### Band gap, mean nearest-neighbour distance and electron affinity of films with (11-20) faces that contain arsenic

Listed: band gap, mean nearest-neighbour distance and electron affinity of 12 films with (11-20) faces that contain arsenic, computed with PBE in VASP 6.6.1.

| crystal | crystal structure | film | band gap (eV) | mean nearest-neighbour distance (Å) | electron affinity (eV) |
|---|---|---|---|---|---|
| AlGa2AsP2(11-20) | P3m1 | 5.9 Å | 0.5 | 2.380 | 4.89 |
| Mg2Sn2BiAs3(11-20) | – | 9 Å, Bi at the surface | 0.3 | 2.627 | 4.34 |
| AlInBAs3(11-20) | P3m1 | 5.9 Å | 0.2 | 2.281 | 4.33 |
| Cd2AsBr(11-20) | P3m1 | 9.0 Å | 0.8 | 2.631 | 4.29 |
| Al4SbAs2P(11-20) | – | 8 Å, Sb at the surface | 1.0 | 2.448 | 4.20 |
| Al4Sb2AsP(11-20) | R3m | 8.4 Å | 0.9 | 2.504 | 4.17 |
| In5AsP4(11-20) | R3m | 8.5 Å | 1.1 | 2.565 | 4.04 |
| Al3Ga2Sb4As(11-20) | R3m | 8.7 Å | 0.8 | 2.617 | 4.02 |
| AlGaSbAs(11-20) | P3m1 | 8.5 Å | 1.1 | 2.518 | 3.93 |
| Ga5SbAs4(11-20) | R3m | 4.1 Å | 1.3 | 2.456 | 3.79 |
| Ga4As3P(11-20) | R3m | 4.0 Å | 1.6 | 2.389 | 3.69 |
| Mg2AsI(11-20) | R3m | 6.7 Å | 1.4 | 2.601 | 3.55 |

A tendency is seen: as the band gap rises, the electron affinity mostly falls. Against this trend, the electron affinity of Al4SbAs2P(11-20) (4.20 eV) is larger than that of Al3Ga2Sb4As(11-20) (4.02 eV), even though the band gap of Al4SbAs2P(11-20) (1.0 eV) is larger than that of Al3Ga2Sb4As(11-20) (0.8 eV). The tendency is also broken by AlGa2AsP2(11-20) and AlInBAs3(11-20). The band gap of AlGa2AsP2(11-20) is larger than that of AlInBAs3(11-20) (0.5 eV compared with 0.2 eV), yet AlGa2AsP2(11-20) shows a larger electron affinity (4.89 eV compared with 4.33 eV). At 1.6 eV, the band gap of Ga4As3P(11-20) is the largest in the table. The smallest is that of AlInBAs3(11-20), at 0.2 eV.